Below are 9 crystals of space group P2 that contain oxygen. Their minimum direct gaps were calculated with mBJ. The program was VASP 6.6.1. Before these calculations, all structures were relaxed with PBE. Unlike the other values, the mean atomic mass is fixed by the formula.

```
crystal    mean atomic mass (u)  minimum direct gap (eV)
LuTa2AlO8                  57.7                     5.09
SiGeO4                     27.5                     6.64
LuYTa2O8                   62.8                     5.60
HfSiO4                     45.1                     7.44
SnSiO4                     35.1                     4.64
ZrSiO4                     30.6                     6.01
GePbCO6                    43.1                     2.38
LiAlW2O8                   44.1                     4.18
LaLuTa2O8                  67.0                     5.16
```

The largest minimum direct gap in the table belongs to HfSiO4, at 7.44 eV. The smallest belongs to GePbCO6, at 2.38 eV. Sort the crystals by mean atomic mass. The minimum direct gap then follows no clear trend. The mean minimum direct gap is 6.18 eV for the 4 crystals that contain silicon. It is 4.48 eV for the others.